A comparison of mean nearest-neighbour distance, minimum direct gap and ionisation energy in films with (110) faces

Using GPAW with PBE, the mean nearest-neighbour distance, minimum direct gap and ionisation energy were calculated for 8 films with (110) faces, and the results are collected in the table below.

| crystal | crystal structure | film | mean nearest-neighbour distance (Å) | minimum direct gap (eV) | ionisation energy (eV) |
|---|---|---|---|---|---|
| RbKAu2(110) | Heusler | 11.6 Å | 3.47 | 0.712 | 3.404 |
| CdTe(110) | zinc blende | 9.4 Å | 2.80 | 1.379 | 5.328 |
| PbS(110) | rock salt | 8.5 Å | 2.75 | 1.471 | 4.658 |
| AlAs(110) | zinc blende | 14.2 Å | 2.47 | 1.419 | 5.313 |
| ZnSe(110) | zinc blende | 6.1 Å | 2.43 | 1.915 | 5.708 |
| LiGaS2(110) | I-42d | 8.0 Å | 2.29 | 2.760 | 6.346 |
| InN(110) | zinc blende | 5.4 Å | 2.11 | 0.766 | 5.154 |
| BP(110) | zinc blende | 7.9 Å | 1.93 | 1.144 | 5.689 |

The minimum direct gap ranges from 0.712 eV for RbKAu2(110) up to 2.760 eV for LiGaS2(110). As a rough trend, the ionisation energy is higher for crystals whose minimum direct gap is larger. An exception is PbS(110): its minimum direct gap is larger than that of BP(110) (1.471 eV against 1.144 eV), yet its ionisation energy is lower (4.658 eV against 5.689 eV).